## Screening of crystals that contain selenium: density, formation energy, maximum zone-centre phonon frequency without LO shift and minimum optical phonon frequency

Listed below are the density, formation energy, maximum zone-centre phonon frequency without LO shift and minimum optical phonon frequency of 9 crystals that contain selenium, as obtained from calculations at the PET-MAD-S 1.6+D3(BJ) level with UPET.

| crystal | density (g/cm³) | formation energy (eV/atom) | max. phonon at Γ, no LO shift (cm⁻¹) | min. optical phonon at Γ (cm⁻¹) |
|---|---|---|---|---|
| HfSeS (P-3m1) | 6.8 | -1.721 | 319.37 | 15.5 |
| Mg7Se3S4 (R3m) | 2.7 | -1.608 | 405.38 | 31.7 |
| Zn2Cd2SeS3 (R3m) | 4.8 | -0.885 | 336.05 | 32.6 |
| GaSe (P6_3/mmc) | 5.1 | -0.690 | 303.75 | 18.5 |
| In8Te2Se3S3 (Pm) | 5.3 | -0.636 | 291.79 | 17.7 |
| Zn4Te3Se (R3m) | 5.7 | -0.620 | 222.81 | 36.8 |
| SnSeS (P3m1) | 5.2 | -0.503 | 322.70 | 141.4 |
| ZnGePbSe4 (I-4) | 5.4 | -0.429 | 269.97 | 39.0 |
| Bi2Sb2Te3Se3 (C2/m) | 6.9 | -0.293 | 182.67 | 42.9 |

On the whole, a higher maximum zone-centre phonon frequency without LO shift is accompanied by a lower density. An exception is HfSeS. Its maximum zone-centre phonon frequency without LO shift (319.37 cm⁻¹) is higher than that of In8Te2Se3S3 (291.79 cm⁻¹), yet its density, 6.8 g/cm³, is higher than the 5.3 g/cm³ of In8Te2Se3S3. Among the crystals in the table, Bi2Sb2Te3Se3 has the highest density, at 6.9 g/cm³, and Mg7Se3S4 has the lowest density, at 2.7 g/cm³.